# Computed maximum atomic spin moment, maximum gap near the Fermi level and maximum shift of a host atom for a set of point defects in crystals that contain tellurium

Listed below are the maximum atomic spin moment, maximum gap near the Fermi level and maximum shift of a host atom of 9 point defects in crystals that contain tellurium, as obtained from calculations at the rev-vdW-DF2 level with VASP.

| crystal | crystal structure | defect | max. spin moment of an atom (μB) | max. gap near the Fermi level (eV) | max. shift of a host atom (Å) |
|---|---|---|---|---|---|
| WMo3Te8 | P-6m2 | Te vacancy (site 3 of 4), cell of 35 atoms | 0.579 | 0.3 | 1.76 |
| SnPb4Te2S3 | R3m | Pb vacancy (site 2 of 4), cell of 29 atoms | 0.000 | 0.7 | 0.17 |
| MoTeSe | P-6m2 | Mo-on-Se antisite, cell of 24 atoms | 1.395 | 0.3 | 0.09 |
| Ge2Bi2Te5 | P-3m1 | Ge interstitial, cell of 37 atoms | 0.003 | 0.5 | 0.29 |
| Sc2Ge2Te5 | P-3m1 | H interstitial, cell of 37 atoms | 0.250 | 0.4 | 0.12 |
| MnBi2Te4 | R-3m | Mn vacancy, +3% biaxial strain in the (0001) plane, cell of 27 atoms | 3.970 | 0.3 | 0.22 |
| WMoTe2Se2 | P3m1 | Mo-on-Te antisite (next to 3 Mo), cell of 24 atoms | 1.236 | 0.3 | 0.11 |
| WMoTe3S | P3m1 | Mo-on-S antisite, cell of 24 atoms | 0.027 | 0.2 | 0.18 |
| GeBi4Te7 | P-3m1 | Ge interstitial, cell of 37 atoms | 0.003 | 0.4 | 0.38 |

The maximum atomic spin moment ranges from 0.000 μB for the Pb vacancy in SnPb4Te2S3 to 3.970 μB for the Mn vacancy in MnBi2Te4. For most pairs of crystals in the table, the one with the larger maximum atomic spin moment has the smaller maximum gap near the Fermi level. The Mo-on-Se antisite in MoTeSe and the Mo-on-S antisite in WMoTe3S go against this tendency. The Mo-on-Se antisite in MoTeSe has the larger maximum atomic spin moment of the two (1.395 μB against 0.027 μB). Yet its maximum gap near the Fermi level is larger: 0.3 eV against 0.2 eV.